**Density of states near the Fermi level, band gap and mean nearest-neighbour distance of films that contain cadmium**

Here we collect the density of states near the Fermi level, band gap and mean nearest-neighbour distance of 12 films that contain cadmium. Every value was calculated with PBEsol, using VASP 6.6.1.

```
crystal	crystal structure	film	DOS within 0.2 eV of the Fermi level (states/eV per atom)	band gap (eV)	mean nearest-neighbour distance (Å)
Mg2InCd(110)	–	9 Å, Cd at the surface	0.50	0.0	3.1284
LiCdO2(11-20)	R-3m	4.8 Å	0.85	0.0	2.0426
CdSnTe2(001)	–	13 Å, Cd at the surface	0.33	0.0	2.9438
In4CdAu(110)	–	9 Å, Cd at the surface	0.44	0.0	2.8665
La2CdRh2(100)	P4/mbm	11.4 Å	0.59	0.0	2.7402
Mg3Cd(111)	–	13 Å, Cd at the surface	0.46	0.0	3.1029
Y3Mg2CdPt3(110)	–	8 Å, Mg at the surface	0.63	0.0	2.8480
CdAg3(0001)	P6_3/mmc	7.1 Å	0.33	0.0	2.8965
CdCuAg(0001)	–	13 Å, Cd at the surface	0.30	0.0	2.7064
Cd3Se2S(10-10)	P-3m1	10.2 Å	0.07	0.0	2.5630
CdPb(11-20)	R-3m	10.1 Å	0.53	0.0	3.0454
La2CdPd4Pb(10-10)	P-3m1	12.1 Å	0.60	0.0	2.7864
```

No crystal here goes above the mean nearest-neighbour distance of Mg2InCd(110), which is 3.1284 Å, or below that of LiCdO2(11-20), which is 2.0426 Å. We looked for a connection between the density of states near the Fermi level and the mean nearest-neighbour distance in these data, but there is no clear one.